Here we have 10 films that contain iron, and for each one the table lists the mean nearest-neighbour distance, net spin moment per atom and surface energy, which we calculated with PBEsol in Quantum ESPRESSO.

| crystal | crystal structure | film | mean nearest-neighbour distance (Å) | net moment per atom (μB) | surface energy (J/m²) |
|---|---|---|---|---|---|
| FeCoB2(010) | Pmc2_1 | 7.8 Å | 1.907 | 0.465 | 3.50 |
| Fe3NiB2(110) | Fmm2 | 3.6 Å | 1.972 | 1.163 | 2.83 |
| Fe2B(101) | I4/mcm | 8.0 Å | 2.063 | 1.316 | 3.13 |
| BaFe2S2O(100) | Pmmn | 5.8 Å | 2.081 | 1.114 | 0.45 |
| FeCo(11-20) | R-3m | 3.7 Å | 2.342 | 2.256 | 2.75 |
| Fe2CoNi2(110) | I4mm | 3.5 Å | 2.371 | 1.828 | 2.70 |
| FeNi(11-20) | R-3m | 4.9 Å | 2.394 | 1.729 | 2.64 |
| FeNi2(001) | P2/m | 6.0 Å | 2.438 | 1.412 | 2.47 |
| FePd(11-20) | R-3m | 6.7 Å | 2.543 | 1.683 | 2.06 |
| NbZn2Fe(110) | P4/mmm | 5.8 Å | 2.558 | 0.601 | 2.03 |

The surface energy spans from 0.45 J/m² for BaFe2S2O(100) up to 3.50 J/m² for FeCoB2(010). There's a tendency here in the other direction. Where the mean nearest-neighbour distance is larger, the surface energy is usually lower. Not every crystal fits, though. FeNi(11-20) has a mean nearest-neighbour distance of 2.394 Å against 2.081 Å for BaFe2S2O(100), but its surface energy, at 2.64 J/m², is higher than the 0.45 J/m² of BaFe2S2O(100). For the surface energy, the 3 crystals that contain boron give a mean of 3.15 J/m², and all the others a mean of 2.16 J/m². Compare Fe2B(101) and BaFe2S2O(100). Their mean nearest-neighbour distance is nearly the same, 2.063 Å and 2.081 Å, but their surface energy differs clearly, 3.13 J/m² against 0.45 J/m².